Below are 11 point defects in crystals that contain fluorine with their gap between filled and empty levels and defect formation energy. Each value was computed in the unnamed plane-wave code at the r2SCAN level.

```
crystal    crystal structure                                     defect  gap between filled and empty levels (eV)  defect formation energy (eV)
CaF2                fluorite           H interstitial, cell of 25 atoms                                      4.00                           2.5
KMgF3       cubic perovskite          Li interstitial, cell of 41 atoms                                      0.00                           3.8
CaZnBiF               P4/nmm           H interstitial, cell of 33 atoms                                      0.00                           0.8
KBe2BO3F2                R32           O interstitial, cell of 37 atoms                                      4.71                           2.3
SrCaF4                P4/mmm               Sr vacancy, cell of 47 atoms                                      0.05                          15.0
KNiF3       cubic perovskite                F vacancy, cell of 39 atoms                                      0.00                           5.8
NaMgF3                  Pnma  F vacancy (4-fold site), cell of 39 atoms                                      1.23                           7.2
K2SiF6                 Fm-3m                K vacancy, cell of 35 atoms                                      0.00                           7.9
CdPtF6                   R-3                F vacancy, cell of 31 atoms                                      1.59                           3.5
BaAlGeF               P4/nmm          Cu interstitial, cell of 33 atoms                                      0.00                           1.8
LaOF                    R-3m          Cu interstitial, cell of 25 atoms                                      0.54                           4.4
```

Plotted against the defect formation energy, the gap between filled and empty levels shows no clear pattern.

The defects carry no charge. Atoms added or removed are exchanged with the pure elements.